**Record of density of states near the Fermi level and surface energy for films that contain palladium**

Below: density of states near the Fermi level and surface energy for 13 films that contain palladium, as calculated with LDA in SIESTA 5.4.2.

| crystal | crystal structure | film | DOS within 0.2 eV of the Fermi level (states/eV per atom) | surface energy (J/m²) |
|---|---|---|---|---|
| PdS2(010) | Pbca | 11.2 Å | 0.29 | 0.86 |
| CoNiPd2(110) | Pmmm | 8.5 Å | 1.39 | 2.24 |
| PdSi(001) | Pnma | 12.2 Å | 0.40 | 2.05 |
| FeNiPd(010) | Imm2 | 7.0 Å | 1.14 | 2.92 |
| MnPdGe(10-10) | P-62m | 10.0 Å | 0.50 | 1.87 |
| NiPd(10-10) | R-3m | 4.6 Å | 1.72 | 2.43 |
| Fe2PdPt(110) | Pmmm | 4.3 Å | 0.94 | 2.36 |
| PdBiSb(010) | P-1 | 10.9 Å | 0.46 | 0.65 |
| NiPdSi2(100) | P2_1 | 13.5 Å | 0.39 | 1.34 |
| Li2InPd(110) | F-43m | 6.7 Å | 0.49 | 1.16 |
| Pd3Ir(010) | P2_1/m | 3.9 Å | 1.55 | 2.59 |
| CoNi2Pd3(100) | C2/m | 12.8 Å | 1.32 | 2.04 |
| PdPb2(101) | I4/mcm | 8.9 Å | 0.55 | 0.80 |

NiPd(10-10) came out with the highest density of states near the Fermi level (1.72 states/eV per atom), while PdS2(010) had the lowest density of states near the Fermi level (0.29 states/eV per atom). Crystals with a higher surface energy mostly had a higher density of states near the Fermi level as well.

PdSi(001) and PdPb2(101) were one exception. Although PdSi(001) had the higher surface energy (2.05 J/m², against 0.80 J/m² for PdPb2(101)), its density of states near the Fermi level of 0.40 states/eV per atom was lower than the 0.55 states/eV per atom of PdPb2(101). The density of states near the Fermi level of PdSi(001) (0.40 states/eV per atom) differed clearly from that of CoNi2Pd3(100) (1.32 states/eV per atom), even though their surface energy was nearly equal (2.05 J/m² and 2.04 J/m²). Mean density of states near the Fermi level: 1.19 states/eV per atom for the 5 crystals that contain nickel, 0.65 states/eV per atom for the others.